## Results for elastic constant C11 and shear modulus of crystals that contain niobium

Calculated values of the elastic constant C11 and shear modulus are reported here for 10 crystals that contain niobium. All calculations were carried out in the unnamed plane-wave code at the HSE06 level.

| crystal | C11 (GPa) | shear modulus (GPa) |
|---|---|---|
| NbAl10W (P312) | 244.92 | 97.72 |
| TaNbN (P4/nmm) | 478.78 | 120.16 |
| NbCu6Mo (P4/mmm) | 288.91 | 53.97 |
| NbGe2 (P6_222) | 306.55 | 124.03 |
| NbAl5Ir2 (I4/mmm) | 327.73 | 112.29 |
| Nb2VC3 (P-3m1) | 615.57 | 221.56 |
| NbRuMo2 (F-43m) | 458.27 | 115.07 |
| TaNb2Mo3 (P4/mmm) | 409.56 | 66.17 |
| NbRuGe (P-6m2) | 429.45 | 99.44 |
| NbV3C4 (Pm-3m) | 712.37 | 250.53 |

Of all entries, NbV3C4 has the highest shear modulus, at 250.53 GPa, while NbCu6Mo has the lowest, at 53.97 GPa. Crystals with a higher elastic constant C11 tend to have a higher shear modulus as well. An exception is found in NbRuGe and NbGe2: the elastic constant C11 of NbRuGe is higher (429.45 GPa against 306.55 GPa), yet its shear modulus is lower (99.44 GPa against 124.03 GPa). For the 3 entries that contain molybdenum, the mean shear modulus comes to 78.40 GPa. The other entries give a mean of 146.53 GPa.